We calculated the densities of states near the Fermi level of 20 crystals of space group P-6m2 with LDA, using SIESTA. The results are collected in the table. Structure relaxation had been done in advance, with PBEsol. The mean atomic mass in the table was taken from the formula, not calculated.

```
crystal     mean atomic mass (u)  DOS within 0.2 eV of the Fermi level (states/eV per atom)
ZrTi3N4                    36.36                                                      0.325
VMoN2                      43.73                                                      0.378
ZrMo3N4                    54.39                                                      0.443
ZrTi5                      55.09                                                      1.030
Co2Ni2SiGe                 55.99                                                      0.727
HfTiN2                     63.59                                                      0.265
HfCrN2                     64.62                                                      0.544
Ta3V2N5                    71.48                                                      0.126
Co2Pd2SiGe                 71.90                                                      0.750
ZrHfC2                     73.43                                                      0.138
ZrHfN2                     74.43                                                      0.256
TiNiPd2Ge2                 77.44                                                      0.698
Ta3Nb2N5                   79.87                                                      0.082
TiRu6Mo                    93.78                                                      1.257
SiSn3                      96.05                                                      0.140
Co2Pt2SiGe                101.46                                                      0.732
NiPd2IrGe2                101.50                                                      0.491
Ag3Rh                     106.63                                                      0.727
In2Ag3Au                  125.04                                                      0.229
RhIr3                     169.89                                                      1.294
```

In this table, the mean atomic mass and the density of states near the Fermi level showed no clear relation to each other.